Crystals of space group Pmmn: mean nearest-neighbour distance and formation energy

We report here the mean nearest-neighbour distance and formation energy of 10 crystals of space group Pmmn, as calculated at the MACE-MPA-0 level in MACE.

| crystal | mean nearest-neighbour distance (Å) | formation energy (eV/atom) |
|---|---|---|
| RbNa2BO3 | 1.887 | -2.078 |
| ZnCu2O3 | 1.959 | -0.910 |
| HfTiO4 | 1.976 | -3.328 |
| TiAl2N3 | 2.035 | -1.345 |
| CaMgO2 | 2.195 | -2.886 |
| ZrHfN2 | 2.266 | -1.747 |
| CoNiSi4 | 2.315 | -0.445 |
| Ni4SiGe | 2.352 | -0.388 |
| Ni3Mo | 2.548 | -0.100 |
| HfNb3Si4 | 2.604 | -0.373 |

Values of the formation energy range from -3.328 eV/atom for HfTiO4 to -0.100 eV/atom for Ni3Mo. In general, the mean nearest-neighbour distance tends to be larger where the formation energy is higher. The comparison of ZnCu2O3 with CaMgO2 runs counter to this trend. Although ZnCu2O3 has the higher formation energy of the two (-0.910 eV/atom against -2.886 eV/atom), its mean nearest-neighbour distance is smaller (1.959 Å against 2.195 Å). RbNa2BO3 also departs from the trend when compared with HfTiO4, as it combines a higher formation energy (-2.078 eV/atom versus -3.328 eV/atom) with a smaller mean nearest-neighbour distance (1.887 Å versus 1.976 Å).